**Lattice parameter a, Fermi velocity and maximum zone-centre phonon frequency without LO shift across crystals of space group P3m1**

The lattice parameter a, Fermi velocity and maximum zone-centre phonon frequency without LO shift in this table came from LDA calculations run in CP2K, one for each of the 8 crystals of space group P3m1.

| crystal | a (Å) | mean Fermi velocity (×10⁵ m/s) | max. phonon at Γ, no LO shift (cm⁻¹) |
|---|---|---|---|
| ScBP2 | 3.1473 | 2.6 | 735.16 |
| AlBSbAs | 3.7558 | 5.1 | 558.13 |
| In2AsN | 3.8373 | 3.9 | 489.52 |
| TiSeS | 3.3789 | 3.9 | 362.00 |
| ZrSiGe2 | 3.9636 | 2.1 | 348.39 |
| CdSiSb2 | 4.3445 | 4.3 | 342.34 |
| GaInSbP | 4.1914 | 3.5 | 337.86 |
| CdSiBi2 | 4.4913 | 4.3 | 309.07 |

- Looking down the maximum zone-centre phonon frequency without LO shift column, ScBP2 came out on top with 735.16 cm⁻¹, while CdSiBi2 was at the other end with 309.07 cm⁻¹.
- On the whole, maximum zone-centre phonon frequency without LO shift and lattice parameter a pulled in opposite directions here. Where the maximum zone-centre phonon frequency without LO shift was higher, the lattice parameter a was mostly smaller.
- An exception we marked was AlBSbAs. Its maximum zone-centre phonon frequency without LO shift of 558.13 cm⁻¹ was higher than the 362.00 cm⁻¹ of TiSeS, but its lattice parameter a of 3.7558 Å came out larger than the 3.3789 Å of TiSeS.
- We grouped together the 3 crystals that contain silicon. Their maximum zone-centre phonon frequency without LO shift averaged 333.27 cm⁻¹, while the other crystals averaged 496.53 cm⁻¹.